### Worked example: density and lattice parameter a of crystals of space group Immm

For this exercise we take 6 crystals of space group Immm and tabulate their density and lattice parameter a, values that were calculated with TPSS using VASP 6.6.1. Unlike the other columns, the mean atomic mass needs no calculation of this kind, since it follows from the formula.

\begin{tabular}{lrrr}
\hline
crystal & density (g/cm³) & mean atomic mass (u) & a (Å) \\
\hline
Mg6SiSn2 & 3.1 & 45.7 & 4.711 \\
Mg6SiGe2 & 2.7 & 35.5 & 4.522 \\
Sr2PdS3 & 4.3 & 63.0 & 4.057 \\
Sr2PdO3 & 6.0 & 54.9 & 3.542 \\
Sn5SeS4 & 5.3 & 80.1 & 4.142 \\
Sr2PdSe3 & 5.2 & 86.4 & 4.189 \\
\hline
\end{tabular}

- As a rule, though not without exceptions, a higher density goes together with a smaller lattice parameter a in this table.
- A case that runs against it is Mg6SiSn2, whose density of 3.1 g/cm³ exceeds the 2.7 g/cm³ of Mg6SiGe2, while its lattice parameter a of 4.711 Å is larger than the value for Mg6SiGe2, 4.522 Å.
- The density is highest for Sr2PdO3, at 6.0 g/cm³, and lowest for Mg6SiGe2, at 2.7 g/cm³.